The following table gathers calculated values of the formation energy and volume per atom for 9 crystals of space group R3m. All of them come from r2SCAN calculations carried out in GPAW.

<table>
<tr><th>crystal</th><th>formation energy (eV/atom)</th><th>volume per atom (Å³)</th></tr>
<tr><td>KGeI3</td><td>−0.984</td><td>43.928</td></tr>
<tr><td>ZrPbPI</td><td>−0.656</td><td>29.779</td></tr>
<tr><td>Ge4Sn3C</td><td>0.363</td><td>23.675</td></tr>
<tr><td>Ge3C</td><td>0.559</td><td>17.255</td></tr>
<tr><td>MgCuO2</td><td>−1.604</td><td>11.614</td></tr>
<tr><td>InAlSb2</td><td>−0.250</td><td>32.015</td></tr>
<tr><td>VCu3Se3S</td><td>−0.619</td><td>21.330</td></tr>
<tr><td>InBBiAs</td><td>0.214</td><td>24.613</td></tr>
<tr><td>MgHgTe2</td><td>−0.635</td><td>34.643</td></tr>
</table>

Of the crystals in the table, Ge3C has the highest formation energy, at 0.559 eV/atom, and MgCuO2 the lowest, at −1.604 eV/atom. The formation energy does not follow the volume per atom in any recognisable way across this set.